Using VASP at the r2SCAN+rVV10 level, we calculated the mean nearest-neighbour distance, interlayer binding energy, layer spacing and band gap of 8 sheets that contain selenium. The table summarizes the results.

```
crystal                              form  mean nearest-neighbour distance (Å)  binding energy of the two layers (J/m²)  layer spacing (Å)  band gap (eV)
InSe                 parallel, Se over Se                                2.645                                   0.1324               9.24            1.7
ZrSeS              turned 180°, S over Se                                2.608                                   0.1693               6.65            0.9
Ge2BiSbSe5           parallel, Se over Se                                2.803                                   0.1815              17.15            0.7
PtSe2                parallel, Se over Pt                                2.510                                   0.2932               5.80            1.0
BiSbTe2Se            parallel, Te over Se                                3.015                                   0.2953              10.25            0.7
GeSb2Se4          turned 180°, Se over Ge                                2.765                                   0.3064              13.38            0.0
PtSeS                parallel, Se over Se                                2.440                                   0.3239               5.33            0.8
TaSe2       turned 180°, Se over a hollow                                2.597                                   0.3432               6.43            0.0
```

A larger mean nearest-neighbour distance mostly goes with a larger layer spacing. The trend does not hold for BiSbTe2Se and Ge2BiSbSe5. Although the mean nearest-neighbour distance of BiSbTe2Se is larger (3.015 Å versus 2.803 Å), its layer spacing, 10.25 Å, is smaller than that of Ge2BiSbSe5, 17.15 Å. BiSbTe2Se has the largest mean nearest-neighbour distance in the table at 3.015 Å, while PtSeS has the smallest at 2.440 Å.